Ionisation energy, band gap and electron affinity across films that contain hafnium

We calculated the ionisation energy, band gap and electron affinity of 9 films that contain hafnium. The method was PBEsol, and the runs were done in VASP 6.6.1.

```
crystal           crystal structure                    film  ionisation energy (eV)  band gap (eV)  electron affinity (eV)
Hf3Sn3S10O2(110)                  –   8 Å, O at the surface                    5.91          0.792                   5.121
HfSnO4(010)                  P2_1/m                   3.5 Å                    7.79          2.809                   4.980
HfTiSeO3(001)                     –  7 Å, Se at the surface                    6.05          1.326                   4.726
ZrHfS4(010)                  P2_1/m                   5.6 Å                    5.02          0.717                   4.306
HfTiO4(001)                    C2/m                   7.2 Å                    7.19          3.064                   4.126
Hf2WO6(010)                       –   8 Å, W at the surface                    5.51          1.530                   3.981
ZrHfO4(010)                  P2_1/m                   7.2 Å                    5.85          3.511                   2.342
BaLaScHfO6(001)                   –  9 Å, Sc at the surface                    5.87          3.638                   2.230
HfNF(110)              half-Heusler                  12.7 Å                    5.02          3.165                   1.859
```

Put the band gap next to the electron affinity. Where the band gap is larger, the electron affinity is mostly smaller. Compare HfSnO4(010) with ZrHfS4(010). The band gap is 2.809 eV for HfSnO4(010) and 0.717 eV for ZrHfS4(010). The electron affinity is 4.980 eV for HfSnO4(010) and 4.306 eV for ZrHfS4(010). So here the trend breaks, since the electron affinity of HfSnO4(010) is larger. In the table, BaLaScHfO6(001) has the largest band gap. That value is 3.638 eV. At the other end sits ZrHfS4(010), with 0.717 eV.